Below you'll find phonon-limited hole mobility at 300 K, mean nearest-neighbour distance and formation energy for 13 crystals of four elements. These are calculated values (r2SCAN, run in VASP 6.6.1). The mobility also draws on other calculations: HSE06 bands from VASP, and GGA electron–phonon couplings from Quantum ESPRESSO.

```
crystal            hole mobility at 300 K (cm²/(V s))  mean nearest-neighbour distance (Å)  formation energy (eV/atom)
Al3SbAsP (Imm2)                                599.93                                 2.47                       -0.49
Zn2BeSeS2 (I-4m2)                               86.84                                 2.27                       -0.97
Ga3SbAsP (Imm2)                               1265.06                                 2.46                       -0.35
InSiCN (P3m1)                                   53.36                                 1.90                       -0.20
GaB2SbP2 (P3m1)                               1507.79                                 2.12                       -0.02
AlIn2AsP2 (I-4m2)                              311.32                                 2.49                       -0.47
ZnAlAsS (R3m)                                  134.52                                 2.36                       -0.81
Al2GaAsP2 (Imm2)                               216.10                                 2.39                       -0.63
AlGa2InP4 (P-42m)                              167.01                                 2.39                       -0.52
GaSiCN (P3m1)                                   85.41                                 1.85                       -0.56
Al2GaAsP2 (I-4m2)                              179.86                                 2.39                       -0.62
Zn2BeSeS2 (P3m1)                                69.14                                 2.24                       -0.94
AlSiCN (P3m1)                                   80.77                                 1.85                       -0.99
```

The phonon-limited hole mobility at 300 K ranges from 53.36 cm²/(V s) for InSiCN up to 1507.79 cm²/(V s) for GaB2SbP2. Crystals with a larger mean nearest-neighbour distance mostly have a higher phonon-limited hole mobility at 300 K as well, though not in every case. AlGa2InP4 doesn't fit that tendency. Its mean nearest-neighbour distance is larger than that of GaB2SbP2 (2.39 Å against 2.12 Å), yet its phonon-limited hole mobility at 300 K is lower (167.01 cm²/(V s) against 1507.79 cm²/(V s)). For AlSiCN 80.77 cm²/(V s), GaSiCN 85.41 cm²/(V s), InSiCN 53.36 cm²/(V s), where only one element is replaced by the next one down its group, the phonon-limited hole mobility at 300 K changes direction along the way.

One caveat: these calculations say nothing about whether every crystal here can be made, and some are purely hypothetical.